For each of 8 crystals that contain tin, the elastic constant C11, longitudinal speed of sound and elastic constant C44 were calculated with HSE06 using VASP and are given in the table below. Some of these crystals exist only on paper, and calculations of this kind do not show which ones can be made.

```
crystal,C11 (GPa),longitudinal speed of sound (km/s),C44 (GPa)
SiGeSn2O8 (I-4m2),380.10,7.550,73.8
ZrSiGeSnO8 (I-4m2),366.52,7.857,89.5
SrSnO3 (cubic perovskite),318.37,6.884,91.2
Ba2TiSnO6 (P4mm),316.45,6.464,107.3
TaIrSn (half-Heusler),312.27,4.830,96.0
SiSn (P6_3mc),129.73,5.244,37.1
MgSnAs2 (I-42d),76.47,4.472,35.6
SnO2 (I-42d),38.63,2.858,8.0
```

The elastic constant C11 and the longitudinal speed of sound tend to rise together. Where the elastic constant C11 is higher, the longitudinal speed of sound is mostly higher. The tendency does not hold for SiGeSn2O8 and ZrSiGeSnO8. Although SiGeSn2O8 has the higher elastic constant C11, 380.10 GPa against 366.52 GPa, its longitudinal speed of sound of 7.550 km/s is lower than the 7.857 km/s of ZrSiGeSnO8. With an elastic constant C11 of 318.37 GPa for SrSnO3 and 312.27 GPa for TaIrSn, the two are almost equal in elastic constant C11. Their longitudinal speed of sound, at 6.884 km/s and 4.830 km/s, is not.